**Computed volume per atom, band gap, effective hole mass and density of crystals of 5 elements**

The volume per atom, band gap, effective hole mass and density of 15 crystals of 5 elements were calculated with HSE06 in the unnamed plane-wave code and are gathered in the table that follows. Not all of the crystals listed here are necessarily accessible in practice, since calculations of this kind do not settle that question, and some exist only on paper.

```
crystal                volume per atom (Å³)  band gap (eV)  hole mass (mₑ)  density (g/cm³)
CuAgHgSnSe4 (I-4)                    26.511          0.347            0.13             6.32
AlGaCuAgTe4 (I-4)                    29.163          0.958            0.24             5.54
Al2B4Sb2As3P (Cm)                    17.741          1.127            0.27             4.65
AlGaCu2Te2Se2 (C2)                   24.810          1.545            0.30             5.33
Zr3Mn3Ir3SiGe2 (Imm2)                14.609          1.569            0.31            11.26
Zr3Mn3Ir3Si2Ge (Imm2)                14.431          1.734            0.33            10.97
CdCu2SnSeS3 (Cm)                     22.309          1.078            0.33             4.96
CdCu2SnSe2S2 (Fmm2)                  23.127          0.934            0.46             5.21
Cu2HgSiSe2S2 (Fmm2)                  21.136          1.361            0.48             5.67
Y4Cu4Se3SO4 (I4mm)                   16.184          2.453            0.61             6.05
Cu4SeC4S3N4 (R3m)                    18.552          3.404            0.65             2.98
Y2Cu2SeSO2 (Imma)                    15.883          2.526            0.67             5.85
GaAg2BSe2S2 (C2)                     20.409          2.311            0.74             5.27
TiZnCu2Se2S2 (Fmm2)                  20.715          1.345            0.84             4.63
Rb2KTaNb2O9 (P3m1)                   13.303          4.022            1.64             6.00
```

- At 1.64 mₑ, the effective hole mass of Rb2KTaNb2O9 is the largest listed, whereas that of CuAgHgSnSe4, at 0.13 mₑ, is the smallest.
- On the whole, the band gap follows the effective hole mass. Where the effective hole mass is larger, the band gap is usually larger too.
- Not every pair follows it, however. For CdCu2SnSe2S2 the effective hole mass is 0.46 mₑ and for AlGaCu2Te2Se2 it is 0.30 mₑ, so CdCu2SnSe2S2 has the larger effective hole mass, but its band gap of 0.934 eV is smaller than the 1.545 eV found for AlGaCu2Te2Se2.
- A similar exception holds for TiZnCu2Se2S2 compared with Zr3Mn3Ir3Si2Ge: with 0.84 mₑ against 0.33 mₑ, TiZnCu2Se2S2 has the larger effective hole mass, but its band gap is smaller, at 1.345 eV as opposed to 1.734 eV for Zr3Mn3Ir3Si2Ge.
- Separating out the 3 crystals that contain oxygen gives a mean effective hole mass of 0.97 mₑ for that group and 0.42 mₑ for the remainder.